The table below lists the defect formation energy and maximum shift of a host atom of 11 point defects in crystals that contain tantalum. All values were calculated with MACE-MPA-0 in MACE 0.3.16.

```
crystal    crystal structure                                             defect  defect formation energy (eV)  max. shift of a host atom (Å)
TaAl                  P4/mmm                   N interstitial, cell of 33 atoms                          −1.4                          0.109
TaRu3             Cu3Au type                   O interstitial, cell of 33 atoms                          −0.8                          0.192
TaSi5Ge6               P-4m2                  Ta interstitial, cell of 25 atoms                          −0.3                          0.149
TiTaNb2C4               P2/m  Ta-on-Nb antisite (site 2 of 2), cell of 32 atoms                          −0.3                          0.020
TaSi4C5                  R3m          C vacancy (site 2 of 5), cell of 39 atoms                           1.2                          0.121
TaVN2                  P-6m2                        V vacancy, cell of 35 atoms                           1.6                          0.203
TaNb5C2N4                 Cm         Nb vacancy (site 5 of 5), cell of 23 atoms                           2.2                          0.125
TaNiSi          half-Heusler                Si-on-Ni antisite, cell of 24 atoms                           3.0                          0.128
Ta2NbN3                  R32                        N vacancy, cell of 23 atoms                           3.5                          0.031
TaWMo2P4                  Cm                   P interstitial, cell of 25 atoms                           3.9                          0.343
KTaO3       cubic perovskite                       Ta vacancy, cell of 39 atoms                          17.3                          0.120
```

Among these crystals, the defect formation energy is highest for the Ta vacancy in KTaO3, where it reaches 17.3 eV. It is lowest for the N interstitial in TaAl, at −1.4 eV. In this table, the defect formation energy and the maximum shift of a host atom do not seem to be related in any clear way. For these defects, which are all neutral, the energies are based on exchanging atoms with the pure elements.